# The formation energy, mean nearest-neighbour distance, density and minimum direct gap of crystals of four elements

Listed here are 10 crystals of four elements with their formation energy, mean nearest-neighbour distance, density and minimum direct gap, all calculated with r2SCAN using the unnamed code.

| crystal | structure | formation energy (eV/atom) | mean nearest-neighbour distance (Å) | density (g/cm³) | minimum direct gap (eV) |
|---|---|---|---|---|---|
| ZnPb2Te2Se | I4/mmm | −0.40 | 2.69 | 7.20 | 0.721 |
| GaIn2Cu3O6 | C2/m | −1.37 | 1.91 | 6.39 | 0.820 |
| K2TaAsO6 | Fm-3m | −2.17 | 2.04 | 6.29 | 2.703 |
| SiGe2SnO8 | Immm | −2.02 | 1.84 | 6.03 | 2.883 |
| LaMnPO | P4/nmm | −2.25 | 2.41 | 5.49 | 1.220 |
| Cd5TeSe3S | Imm2 | −0.72 | 2.65 | 5.43 | 0.912 |
| Mg2SiSnO6 | R3 | −2.60 | 1.88 | 4.87 | 4.486 |
| LiMoBiO6 | Imma | −1.51 | 2.00 | 4.76 | 1.953 |
| CuAg2PS4 | I-4 | −0.31 | 2.22 | 4.57 | 1.610 |
| KLaZnH6 | P3m1 | −0.34 | 1.97 | 4.11 | 2.055 |

The largest minimum direct gap in the table belongs to Mg2SiSnO6, at 4.486 eV, and the smallest to ZnPb2Te2Se, at 0.721 eV. On the whole, a larger minimum direct gap goes with a smaller mean nearest-neighbour distance. Compare K2TaAsO6 with GaIn2Cu3O6: the minimum direct gap is 2.703 eV for K2TaAsO6 and 0.820 eV for GaIn2Cu3O6, so larger for K2TaAsO6, whereas the mean nearest-neighbour distance of K2TaAsO6, 2.04 Å, is larger than that of GaIn2Cu3O6, 1.91 Å. For the 6 crystals that contain oxygen, the minimum direct gap averages 2.344 eV. The remaining entries average 1.325 eV.